This table gives the electron affinity, ionisation energy and minimum direct gap of 13 films that contain lead. The values come from PBE0@PBE calculations run in GPAW. The structures used here come from an earlier relaxation with PBE.

```
crystal              crystal structure                    film  electron affinity (eV)  ionisation energy (eV)  minimum direct gap (eV)
SrPbCl4(11-20)                    R-3m                   7.5 Å                     2.1                    7.65                      5.5
Sr3Ge2PbCl12(11-20)                  –  8 Å, Ge at the surface                     2.4                    7.71                      5.4
Sr3Hg2PbCl12(11-20)                  –  8 Å, Hg at the surface                     3.3                    7.58                      4.3
CaPbO2(100)                       Pmma                   4.9 Å                     1.0                    4.83                      3.8
CdPbSeS(11-20)                     R3m                   4.2 Å                     2.8                    6.23                      3.4
Pb5SeS4(010)                      C2/m                   4.3 Å                     2.6                    5.72                      3.2
MgPbSeS(11-20)                     R3m                   6.1 Å                     3.3                    5.37                      2.1
SnPbSe2(100)                    P4/nmm                   6.5 Å                     3.6                    5.09                      2.0
SnPb2SeS2(010)                      Cm                   6.4 Å                     3.4                    5.11                      2.0
Pb2SeS(110)                     P4/mmm                   9.2 Å                     3.2                    5.14                      1.9
SnPbTeSe(11-20)                    R3m                   6.7 Å                     3.6                    5.08                      1.8
PbSe(001)                    rock salt                  15.5 Å                     3.4                    5.17                      1.8
PbTe(110)                    rock salt                  11.6 Å                     3.9                    5.18                      1.5
```

The minimum direct gap mostly falls as the electron affinity rises. Crystals with a larger electron affinity usually show a smaller minimum direct gap. Against the trend, the minimum direct gap of Sr3Hg2PbCl12(11-20) is larger than that of Pb5SeS4(010), at 4.3 eV against 3.2 eV. This holds although the electron affinity of Sr3Hg2PbCl12(11-20) is larger, at 3.3 eV against 2.6 eV. The minimum direct gap ranges from 1.5 eV for PbTe(110) to 5.5 eV for SrPbCl4(11-20). Split the table by whether the crystals contain chlorine. The 3 that do have a mean minimum direct gap of 5.1 eV. The others average 2.4 eV.